# Computed minimum direct gaps, crystals of space group F-43m

I used VASP with PBE0 to calculate the minimum direct gaps of the 10 crystals of space group F-43m in this table. Before these calculations I had relaxed all crystal structures with PBE. I did not calculate the mean atomic mass. It is fixed by the formula of each crystal.

\begin{tabular}{lrr}
\hline
crystal & minimum direct gap (eV) & mean atomic mass (u) \\
\hline
AlCo4CuSe8 & 2.38 & 68.43 \\
BaZrSnPbO6 & 5.19 & 65.05 \\
RbIO4 & 4.61 & 46.06 \\
HfSiO4 & 7.03 & 45.10 \\
Al5AgS8 & 3.07 & 35.66 \\
MgZnGa4O8 & 5.18 & 35.47 \\
SnSiO4 & 5.42 & 35.13 \\
Al5CuS8 & 3.28 & 32.50 \\
ZrSiO4 & 7.16 & 30.55 \\
LiAl5S8 & 3.91 & 28.45 \\
\hline
\end{tabular}

The minimum direct gap ranges from 2.38 eV for AlCo4CuSe8 to 7.16 eV for ZrSiO4. Set side by side, the mean atomic masses and minimum direct gaps of these crystals show no clear pattern. The 4 crystals that contain aluminium have a mean minimum direct gap of 3.16 eV, the others one of 5.77 eV. Similar mean atomic mass does not mean similar minimum direct gap here: Al5AgS8 (35.66 u, 3.07 eV) and SnSiO4 (35.13 u, 5.42 eV). I keep in mind that calculations like these say nothing about whether each crystal can be made, and some exist only on paper.